# Crystals of space group R-3m: mean nearest-neighbour distance, minimum direct gap and formation energy

For 10 crystals of space group R-3m, the table gives the mean nearest-neighbour distance, minimum direct gap and formation energy. These are calculated values, obtained with rVV10 in VASP.

| crystal | mean nearest-neighbour distance (Å) | minimum direct gap (eV) | formation energy (eV/atom) |
|---|---|---|---|
| Sc2SnTe4 | 2.9923 | 0.8 | -0.87 |
| Sc2GeTe4 | 2.9381 | 1.0 | -0.82 |
| GeBi2Te4 | 3.0964 | 0.5 | -0.19 |
| GeSb2Te4 | 3.0574 | 0.3 | -0.12 |
| HfSe2 | 2.7075 | 1.4 | -1.27 |
| MgZn3O4 | 2.1575 | 1.3 | -1.83 |
| ZrGeN2 | 2.3196 | 1.2 | -0.68 |
| Sc2PbTe4 | 3.0029 | 1.0 | -0.90 |
| PbBi2Te2S2 | 3.0533 | 0.3 | -0.43 |
| MgSc2Se4 | 2.5721 | 1.8 | -1.34 |

The formation energy ranges from -1.83 eV/atom for MgZn3O4 up to -0.12 eV/atom for GeSb2Te4. Crystals with a larger minimum direct gap mostly have a lower formation energy.

ZrGeN2 and Sc2SnTe4 go against the tendency. Although the minimum direct gap of ZrGeN2 is larger (1.2 eV versus 0.8 eV), its formation energy is higher than that of Sc2SnTe4 (-0.68 eV/atom versus -0.87 eV/atom). If we take the 6 crystals that contain tellurium, their formation energy averages -0.55 eV/atom. For the rest of the table the average is -1.28 eV/atom. Along Sc2GeTe4 -0.82 eV/atom, Sc2SnTe4 -0.87 eV/atom, Sc2PbTe4 -0.90 eV/atom, where a single element moves down its group, the formation energy decreases steadily.